For 7 crystals that contain lithium, the bulk modulus, density, Poisson's ratio and Young's modulus were calculated with PET-OMAD-S using UPET and are given below.

```
crystal	structure	bulk modulus (GPa)	density (g/cm³)	Poisson's ratio	Young's modulus (GPa)
LiZnAs	half-Heusler	57.61	4.8	0.210	100.31
Li4Zn3CdAs4	P-43m	56.33	5.0	0.223	93.52
LiLaCdSbAs	Pmmm	51.80	6.5	0.312	58.35
Li6MgCl8	Fm-3m	29.31	2.2	0.239	45.89
LiZnPTe3Se	P1	19.78	4.7	0.294	24.41
SrLi3	Fm-3m	12.48	1.5	0.456	3.32
Li3NbTe2S2	Cmm2	9.96	2.9	0.308	11.48
```

Crystals with a higher Young's modulus tend to have a lower Poisson's ratio. One departure is seen for LiLaCdSbAs, whose Young's modulus of 58.35 GPa is higher than the 24.41 GPa of LiZnPTe3Se, while its Poisson's ratio of 0.312 is higher than the 0.294 of LiZnPTe3Se. For the 3 crystals that contain zinc, the mean Poisson's ratio amounts to 0.242. For all others it is 0.329.